Calculated lattice parameter a, bulk modulus, density and formation energy of crystals of space group Im-3m

For 13 crystals of space group Im-3m I ran PBEsol calculations in the unnamed plane-wave code. The table shows the resulting lattice parameter a, bulk modulus, density and formation energy.

| crystal | a (Å) | bulk modulus (GPa) | density (g/cm³) | formation energy (eV/atom) |
|---|---|---|---|---|
| TaW7 | 6.3331 | 310.47 | 19.2 | -0.0544 |
| Nb3W5 | 6.3852 | 267.93 | 15.3 | -0.0624 |
| Fe4Co3Pt | 5.7293 | 220.48 | 10.5 | 0.0215 |
| HfV3Co4 | 5.8601 | 205.16 | 9.4 | -0.0854 |
| Nb7W | 6.5044 | 198.14 | 10.1 | -0.0131 |
| MnAl3Ni4 | 5.7169 | 174.79 | 6.6 | -0.5099 |
| Hf3VCo4 | 6.1277 | 174.04 | 11.9 | -0.2556 |
| AlNi4Ge3 | 5.8041 | 158.78 | 8.1 | -0.2571 |
| Sc4AlRu3 | 6.4172 | 137.20 | 6.4 | -0.5023 |
| Th4AsP3 | 7.0652 | 112.78 | 10.3 | -1.2239 |
| Rb4Br3Cl | 8.0628 | 17.65 | 3.9 | -1.8586 |
| Sr3Ca4La | 8.8262 | 17.28 | 2.7 | 0.0718 |
| K4I3Cl | 8.2682 | 15.70 | 3.4 | -1.6428 |

Crystals with a larger lattice parameter a mostly have a lower bulk modulus, though not in every case. It doesn't hold for every pair. For TaW7 I get a lattice parameter a of 6.3331 Å and a bulk modulus of 310.47 GPa, for MnAl3Ni4 a lattice parameter a of 5.7169 Å and a bulk modulus of 174.79 GPa, so TaW7 has the larger lattice parameter a but its bulk modulus is higher. A further case is Nb3W5 against AlNi4Ge3. Although Nb3W5 has the larger lattice parameter a (6.3852 Å vs. 5.8041 Å), the bulk modulus of Nb3W5 is higher than that of AlNi4Ge3, 267.93 GPa vs. 158.78 GPa.